For each of 8 crystals of two elements, the bulk modulus, mean nearest-neighbour distance and transverse speed of sound were calculated with MS2, using VASP, and are entered in the table.

| crystal | bulk modulus (GPa) | mean nearest-neighbour distance (Å) | transverse speed of sound (km/s) |
|---|---|---|---|
| InSb (zinc blende) | 42.7 | 2.82 | 1.8 |
| PbSe (rock salt) | 54.5 | 3.07 | 1.9 |
| InAs (zinc blende) | 55.8 | 2.64 | 2.0 |
| GaAs (zinc blende) | 72.0 | 2.44 | 2.7 |
| AlNi (CsCl type) | 178.7 | 2.48 | 3.7 |
| GaN (wurtzite) | 189.3 | 1.94 | 4.3 |
| AlRh (CsCl type) | 216.4 | 2.57 | 3.6 |
| TiN (rock salt) | 308.2 | 2.12 | 6.1 |

The transverse speed of sound broadly follows the bulk modulus: a higher bulk modulus usually comes with a higher transverse speed of sound. AlRh goes against this: its bulk modulus is higher than that of AlNi (216.4 GPa against 178.7 GPa), yet its transverse speed of sound of 3.6 km/s is lower than the 3.7 km/s of AlNi. Range of transverse speed of sound: from 1.8 km/s for InSb up to 6.1 km/s for TiN.